The values in the table come from LDA calculations in CP2K and give the ionisation energy and minimum direct gap of 9 films that contain scandium. Before these calculations, the crystal structures are relaxed with PBE.

```
crystal,crystal structure,film,ionisation energy (eV),minimum direct gap (eV)
ScN(110),rock salt,9.6 Å,3.8,0.701
Sc4InN5(001),I4/m,9.1 Å,4.4,1.095
Sc5AlN6(100),C2/m,6.7 Å,3.7,0.360
Sc2GeTe3Se(100),Imm2,14.5 Å,5.1,0.632
ScAl3N4(010),Cm,4.8 Å,5.0,1.976
ScAlN2(11-20),P3m1,8.3 Å,4.5,2.205
ScInO3(100),C2/m,17.3 Å,7.1,2.386
ScAl2GaN4(110),P4mm,10.7 Å,4.4,0.909
ScGaO3(11-20),R-3,7.8 Å,6.9,2.917
```

The minimum direct gap is largest for ScGaO3(11-20), at 2.917 eV, and smallest for Sc5AlN6(100), at 0.360 eV. The ionisation energy and the minimum direct gap largely go together: a higher ionisation energy usually comes with a larger minimum direct gap.

The tendency does not hold for Sc2GeTe3Se(100) and Sc4InN5(001). With 5.1 eV against 4.4 eV, Sc2GeTe3Se(100) has the higher ionisation energy, yet its minimum direct gap is smaller: 0.632 eV against 1.095 eV. Sc2GeTe3Se(100) and ScAl3N4(010) have nearly the same ionisation energy, 5.1 eV and 5.0 eV, but their minimum direct gap differs clearly: 0.632 eV against 1.976 eV.